**Table of density, mean nearest-neighbour distance and Young's modulus for crystals that contain cadmium**

For 15 crystals that contain cadmium, the density, mean nearest-neighbour distance and Young's modulus were calculated with PET-MAD-S 1.6, using UPET. The table collects the results. Unlike the other columns, the mean atomic mass comes from the chemical formula, not from the calculations.

```
crystal              density (g/cm³)  mean nearest-neighbour distance (Å)  mean atomic mass (u)  Young's modulus (GPa)
Cd2CuAuPb2 (F222)               11.2                               2.8733                   150                  31.14
CdCuGe (Ima2)                    8.2                               2.6267                    83                  57.99
CdTe (NiAs type)                 7.0                               3.0575                   120                  13.55
Cs2CdHgF6 (Fm-3m)                6.2                               2.4278                    69                  54.80
Cd3AsP (Cmme)                    5.9                               2.6925                    89                  53.74
Be2Cd2HgSe5 (P3m1)               5.8                               2.4274                    84                  51.57
Zn3Cd3Te4Se2 (Pm)                5.6                               2.6099                   100                  48.89
BeCd4Te5 (R3m)                   5.6                               2.7154                   110                  37.15
Mg2Zn3Cd2HgTe8 (Cm)              5.5                               2.7026                   106                  43.14
K2ZnCdBi2 (P-6m2)                5.4                               3.1235                   112                  38.04
Zn2Cd2TeSe2S (P3m1)              5.3                               2.5063                    84                  53.08
BaSrCdAs2 (P3m1)                 5.3                               3.0120                    97                  52.27
CdCu2SnSe2S2 (C2)                5.3                               2.3819                    73                  57.49
MgZnCdHgS4 (P3)                  4.7                               2.4367                    66                  50.89
Zn3CdS4 (P3m1)                   4.3                               2.3547                    55                  71.40
```

- As a rule, though not without exceptions, a higher mean atomic mass goes with a lower Young's modulus in this table.
- Cd3AsP and MgZnCdHgS4 go against the tendency. With 89 u against 66 u, the mean atomic mass of Cd3AsP is higher, while its Young's modulus, 53.74 GPa, is higher than that of MgZnCdHgS4, 50.89 GPa.
- CdCuGe and Cs2CdHgF6 also break the trend. The mean atomic mass of CdCuGe is higher (83 u vs. 69 u), but its Young's modulus is higher (57.99 GPa vs. 54.80 GPa).
- Zn3CdS4 has the highest Young's modulus in the table, 71.40 GPa, and CdTe has the lowest, at 13.55 GPa.